All values in the table come from PBE calculations in CP2K 2026.2, and they cover the electron affinity and minimum direct gap of 10 films with (11-20) faces that contain tin.

| crystal | crystal structure | film | electron affinity (eV) | minimum direct gap (eV) |
|---|---|---|---|---|
| Si3Ge2Sn2C3(11-20) | R3m | 7.3 Å | 4.4 | 0.23 |
| SnPb4Te2Se3(11-20) | R3m | 8.9 Å | 3.7 | 1.03 |
| Sn2SeS(11-20) | R-3m | 4.2 Å | 3.6 | 1.47 |
| SnPbTe2(11-20) | R-3m | 9.2 Å | 3.9 | 0.81 |
| Si3GeSnC3(11-20) | P3m1 | 8.5 Å | 4.3 | 0.21 |
| SiSnC2(11-20) | P6_3mc | 8.4 Å | 4.5 | 0.42 |
| Si2GeSnC2(11-20) | P3m1 | 7.1 Å | 4.3 | 0.17 |
| Si3Sn(11-20) | P3m1 | 10.1 Å, H-capped | 3.4 | 1.59 |
| AgSnSe2(11-20) | R-3m | 8.1 Å | 4.8 | 0.64 |
| SnPbTeS(11-20) | R3m | 8.8 Å | 3.6 | 1.09 |

Of all the crystals here, Si3Sn(11-20) has the largest minimum direct gap (1.59 eV) and Si2GeSnC2(11-20) the smallest (0.17 eV). Where the minimum direct gap is larger, the electron affinity tends to be smaller. AgSnSe2(11-20) doesn't follow this. Its minimum direct gap is larger than that of Si2GeSnC2(11-20) (0.64 eV against 0.17 eV), yet its electron affinity, 4.8 eV, is larger than the 4.3 eV of Si2GeSnC2(11-20). Likewise, SiSnC2(11-20) has a larger minimum direct gap than Si3GeSnC3(11-20), 0.42 eV against 0.21 eV, but a larger electron affinity, 4.5 eV against 4.3 eV.